Each row is one of 6 crystals of the CsCl type. The columns give density, band gap and lattice parameter a. Every value was calculated with r2SCAN, using VASP 6.6.1.

```
crystal  density (g/cm³)  band gap (eV)   a (Å)
KF                  3.00           7.73  3.1779
KCl                 2.31           5.81  3.7714
KBr                 3.14           4.77  3.9764
CO                  3.00           0.00  2.4940
AlCu                5.81           0.00  2.9566
TiAl                3.89           0.00  3.1754
```

The series KF 7.73 eV, KCl 5.81 eV, KBr 4.77 eV changes one element, moving down its group. The band gap decreases every time. The trend is positive. A larger lattice parameter a usually comes with a larger band gap. KBr goes against this trend. Its lattice parameter a is larger than that of KF, 3.9764 Å against 3.1779 Å. Yet its band gap is smaller, 4.77 eV against 7.73 eV. A mean band gap of 6.10 eV holds for the 3 crystals that contain potassium. The remaining ones average 0.00 eV.